Table of crystals that contain cobalt: net spin moments per atom

Below, the net spin moments per atom of 7 crystals that contain cobalt are shown. These values were obtained from PBEsol calculations in the unnamed code. Relaxation of the structures was done beforehand, with PBE. Unlike the other columns, the mean atomic mass is taken from the formula. No calculation is needed for it.

```
crystal         structure  mean atomic mass (u)  net moment per atom (μB)
MgCoAu               Amm2                 93.40                       0.5
MnCoNiCu             P4mm                 59.03                       0.9
Mn4Fe3Co4Ni4Cu       I4mm                 57.58                       2.0
Mn4FeCo4Ni4Cu3       I4mm                 58.55                       1.3
MnFeCoNi             P4mm                 57.10                       2.2
FeCoNi               I4mm                 57.82                       1.7
Fe4Co3               R-3m                 57.17                       2.1
```

Of all entries, the net spin moment per atom of MnFeCoNi is largest (2.2 μB). That of MgCoAu is smallest (0.5 μB). When the crystals are sorted by mean atomic mass, the order is exactly the reverse of that by net spin moment per atom. There is no exception. For Mn4Fe3Co4Ni4Cu, the mean atomic mass is 57.58 u, and for Mn4FeCo4Ni4Cu3, 58.55 u. These are nearly the same. The net spin moment per atom values, 2.0 μB and 1.3 μB, are not.